We calculated the minimum direct gaps of 19 crystals of four elements. The calculations used AM05 and were run in Quantum ESPRESSO 7.5. The crystal structures were relaxed beforehand with another method, PBE. The mean atomic mass column is not computed. It is fixed by the chemical formula.

| crystal | minimum direct gap (eV) | mean atomic mass (u) |
|---|---|---|
| LaLuAl2O6 (P-3m1) | 3.66 | 46 |
| ZrHfGe2O8 (C2/m) | 1.31 | 45 |
| LaLu2SbO6 (R32) | 1.05 | 71 |
| LaYAl2O6 (R32) | 4.56 | 38 |
| Li2NbBiO6 (Amm2) | 0.38 | 41 |
| CaZnPt2F12 (P-1) | 2.17 | 45 |
| LaAl2BiO6 (I-42m) | 2.51 | 50 |
| CaZnCd2O4 (Pm) | 0.67 | 49 |
| LaLuAl2O6 (R3) | 5.12 | 46 |
| NaZr2BiO6 (Fm-3m) | 0.84 | 51 |
| LaLu2YO6 (R32) | 3.95 | 67 |
| HfSi4GeN8 (I-4) | 2.34 | 34 |
| YSc2Al3O9 (Cmmm) | 2.03 | 27 |
| Li2NbVO6 (Amm2) | 2.21 | 25 |
| RbLiSO4 (P6_3) | 5.47 | 27 |
| K2TaNbO6 (Fm-3m) | 1.75 | 45 |
| K2BiSbO6 (R3) | 1.64 | 50 |
| KZr2BiO6 (Pmm2) | 3.28 | 53 |
| Lu2TaNbO8 (C2) | 3.79 | 63 |

Here the mean atomic mass and the minimum direct gap seem unrelated. Neither tracks the other in a clear way. Calculations of this kind do not tell us whether each crystal can be made. Some of them exist only on paper.